# Shear modulus and lattice parameter a in crystals of space group Pmmm that contain ruthenium from calculations

This table lists the shear modulus and lattice parameter a of 8 crystals of space group Pmmm that contain ruthenium. The values were calculated with SevenNet-l3i5 in SevenNet.

```
crystal        shear modulus (GPa)   a (Å)
Ni7PdPtRu3                    75.6  3.7198
CoNiPtRu                      76.7  3.4903
Ti2CoCu2Pt2Ru                 53.0  3.5013
Al8CuPtRu6                    55.1  3.0237
CoCuRu2                       66.5  2.5955
HfRu2W                        21.1  3.1092
CoNiRu2                       89.7  2.6219
Ir2RuWO8                      80.8  3.2035
```

Among these crystals, the lattice parameter a is largest for Ni7PdPtRu3, with 3.7198 Å. It is smallest for CoCuRu2, with 2.5955 Å. The lattice parameter a does not show a clear connection to the shear modulus here. Of the crystals in the table, 4 contain platinum. Their mean lattice parameter a is 3.4338 Å. The mean lattice parameter a of all others is 2.8825 Å.